## Formation energy and mean nearest-neighbour distance of crystals that contain nickel

For this exercise we take 7 crystals that contain nickel and tabulate their formation energy and mean nearest-neighbour distance, values that were calculated with PBEsol using GPAW. Unlike the other columns, the mean atomic mass needs no calculation of this kind, since it follows from the formula.

```
crystal            formation energy (eV/atom)  mean atomic mass (u)  mean nearest-neighbour distance (Å)
Co2Ni3Ru3 (P-4m2)                        0.13                    75                                2.521
NiPt2Ru (P4/mmm)                         0.07                   137                                2.670
NiCu2 (Immm)                             0.02                    62                                2.485
NiHg4 (Im-3m)                           -0.05                   172                                2.612
La3Ni2 (R-3)                            -0.23                   107                                2.795
Al3NiCu2 (P-3m1)                        -0.37                    44                                2.507
Al5Ni2CuPtIr (Cm)                       -0.62                    70                                2.461
```

Of all the crystals in the table, La3Ni2 has the largest mean nearest-neighbour distance, 2.795 Å, and Al5Ni2CuPtIr the smallest, 2.461 Å. The mean nearest-neighbour distance and the mean atomic mass tend to rise together: where the mean nearest-neighbour distance is larger, the mean atomic mass is usually higher too. One exception is La3Ni2 compared with NiHg4. Its mean nearest-neighbour distance of 2.795 Å exceeds the 2.612 Å of NiHg4, while its mean atomic mass of 107 u is lower than the 172 u of NiHg4. The same kind of reversal occurs for Al3NiCu2 relative to Al5Ni2CuPtIr. Here Al3NiCu2 is the crystal with the larger mean nearest-neighbour distance, 2.507 Å as opposed to 2.461 Å, while its mean atomic mass turns out to be lower than that of Al5Ni2CuPtIr (44 u against 70 u).